For 16 crystals of space group P-3m1 that contain oxygen, the density and mean nearest-neighbour distance were calculated with SevenNet-l3i5, using SevenNet, and are listed in the table. The mean atomic mass is not a result of the calculations. It follows directly from the formula.

| crystal | density (g/cm³) | mean atomic mass (u) | mean nearest-neighbour distance (Å) |
|---|---|---|---|
| Mg3SO2 | 3.042 | 22.8 | 2.28 |
| Mg6SeSO4 | 3.438 | 26.7 | 2.29 |
| Ca3ZrTi2O9 | 3.909 | 30.1 | 2.07 |
| SnSiO4 | 2.615 | 35.1 | 1.74 |
| Na3TaNb2O9 | 5.012 | 38.6 | 2.16 |
| Y2O3 | 5.383 | 45.2 | 2.29 |
| Sr3Zr2NbO9 | 5.239 | 45.5 | 2.24 |
| Ce2TiO6 | 6.404 | 47.1 | 2.18 |
| Ba3Ti2NbO9 | 6.067 | 49.6 | 2.20 |
| Ce2ZrO6 | 6.718 | 51.9 | 2.27 |
| Hf2GeO6 | 9.302 | 58.4 | 2.12 |
| Ce2HfO6 | 8.076 | 61.6 | 2.25 |
| ZrTi2Pb3O9 | 7.810 | 63.5 | 2.11 |
| Pr2O3 | 6.777 | 66.0 | 2.42 |
| Gd2SO2 | 7.238 | 75.7 | 2.43 |
| La2SeO2 | 6.180 | 77.8 | 2.56 |

As a rule, the mean atomic mass is higher where the density is higher, though the trend is not strict. One exception is Hf2GeO6. Its density of 9.302 g/cm³ is higher than the 6.180 g/cm³ of La2SeO2, but its mean atomic mass, 58.4 u, is lower than that of La2SeO2, 77.8 u. Even with heavier atoms, La2SeO2 ends up less dense than Hf2GeO6. Each atom of La2SeO2 occupies 20.9 Å³, while each atom of Hf2GeO6 occupies 10.4 Å³, and density is mean atomic mass over volume per atom. The density is highest for Hf2GeO6 and lowest for SnSiO4, with values of 9.302 g/cm³ and 2.615 g/cm³. The density of Ba3Ti2NbO9, 6.067 g/cm³, is close to the 6.180 g/cm³ of La2SeO2. Their values of the mean atomic mass are well apart, 49.6 u and 77.8 u. Consider Ce2TiO6 6.404 g/cm³, Ce2ZrO6 6.718 g/cm³, Ce2HfO6 8.076 g/cm³. Here a single element moves down its group, and each step gives a higher value of the density.